For 10 crystals of four elements, the effective hole mass and band gap were calculated with mBJ using VASP, and the results are gathered in the following table. The geometries were not relaxed anew here, but taken from an earlier relaxation with r2SCAN.

```
crystal	structure	hole mass (mₑ)	band gap (eV)
ZrHfGe2O8	P2	2.0	4.73
CsLuTi2O6	Amm2	1.9	3.30
BaSr2Zr3O9	P-3m1	1.5	4.25
MgZnCd2O4	P1	1.3	2.24
La2TiSnO6	R-3	0.7	1.52
Sc6AlIn3N10	Amm2	0.6	1.27
Zn3CdSeS3	R3m	0.6	2.99
Sc2Al3GaN6	Amm2	0.5	2.67
Zn2HgSe2S	Imm2	0.4	1.61
NbPb2AsO6	Pmm2	0.3	0.31
```

Of all the crystals listed, ZrHfGe2O8 shows the largest band gap (4.73 eV), while the smallest band gap belongs to NbPb2AsO6 (0.31 eV). As a rough tendency, rather than a strict rule, the band gap is larger for those crystals whose effective hole mass is larger. An exception can be seen in La2TiSnO6 compared with Sc2Al3GaN6, since La2TiSnO6 has a larger effective hole mass (0.7 mₑ as opposed to 0.5 mₑ) but a smaller band gap (1.52 eV as opposed to 2.67 eV). Another case runs against the trend. Although the effective hole mass of MgZnCd2O4 is larger than that of Zn3CdSeS3 (1.3 mₑ versus 0.6 mₑ), the band gap of MgZnCd2O4 is smaller, at 2.24 eV compared with 2.99 eV.